**Crystals that contain oxygen: mean nearest-neighbour distance, minimum optical phonon frequency and formation energy**

I ran PBEsol calculations in Quantum ESPRESSO on 9 crystals that contain oxygen, and the table below collects their mean nearest-neighbour distance, minimum optical phonon frequency and formation energy. Mean atomic masses come from the chemical formulas and are not part of the computed results.

| crystal | structure | mean nearest-neighbour distance (Å) | min. optical phonon at Γ (cm⁻¹) | mean atomic mass (u) | formation energy (eV/atom) |
|---|---|---|---|---|---|
| MgCdC2O6 | R-3 | 1.472 | 130.0 | 26 | −1.78 |
| HfSiO4 | I4_1/amd | 1.711 | 135.5 | 45 | −3.31 |
| VAlO4 | Cmcm | 1.738 | 179.6 | 24 | −2.67 |
| TlTcO4 | I4_1/a | 1.908 | 41.5 | 61 | −1.38 |
| YAlO3 | R32 | 2.008 | 124.6 | 33 | −3.19 |
| FeNiO2 | P4/mmm | 2.078 | −90.7 | 37 | −0.72 |
| NaScO2 | I4_1/amd | 2.108 | 121.5 | 25 | −2.84 |
| NaLiO | P4/nmm | 2.118 | 172.4 | 15 | −1.54 |
| Ba2AuClO2 | R-3m | 2.400 | 42.5 | 90 | −2.10 |

Where the mean atomic mass is higher, the minimum optical phonon frequency is usually lower. Compare HfSiO4 with NaScO2: HfSiO4 has the higher mean atomic mass (45 u versus 25 u), but a minimum optical phonon frequency (135.5 cm⁻¹) that is higher than that of NaScO2 (121.5 cm⁻¹).

In the phonon table, a negative frequency marks an imaginary mode. Where one appears, the structure is not stable in this form.